**Calculated values of maximum gap near the Fermi level and maximum atomic spin moment for point defects in crystals that contain oxygen**

Using SIESTA, we computed the maximum gap near the Fermi level and maximum atomic spin moment of 11 point defects in crystals that contain oxygen at the optB88-vdW level. The results are listed in the table. The crystal structures used in these calculations had been relaxed beforehand with PBE.

```
crystal    crystal structure                                      defect  max. gap near the Fermi level (eV)  max. spin moment of an atom (μB)
NaLaSeO                  R3m                  As-doped, cell of 52 atoms                               1.562                               0.6
MgZnGeO4                C2/m                                     4.17% N                               1.644                               0.5
LaYGeO5                   Pc                  As-doped, cell of 32 atoms                               1.706                               0.6
KIO4                  I4_1/a                  Se-doped, cell of 24 atoms                               1.858                               0.2
Li2TaNbO6                 R3         Li-on-Ta antisite, cell of 40 atoms                               2.559                               0.9
MgZnW2O8                  P2                   V-doped, cell of 48 atoms                               2.659                               0.2
ZrHfO4                 P-4m2                   N-doped, cell of 24 atoms                               2.728                               0.5
LiTaO3                   R3c                  Hg-doped, cell of 40 atoms                               2.850                               0.4
Zr2HfTiO8              I-42m                  Nb-doped, cell of 24 atoms                               3.029                               0.6
Sc2TaNbO8                 P2  Sc vacancy (site 2 of 2), cell of 23 atoms                               3.344                               0.9
LuYTa2O8                  P2           Li interstitial, cell of 25 atoms                               4.119                               0.3
```

Of all entries, the maximum gap near the Fermi level is largest for the Li interstitial in LuYTa2O8, at 4.119 eV, and smallest for As-doped NaLaSeO, at 1.562 eV. Across the crystals listed, the maximum atomic spin moment gives no reliable indication of the maximum gap near the Fermi level.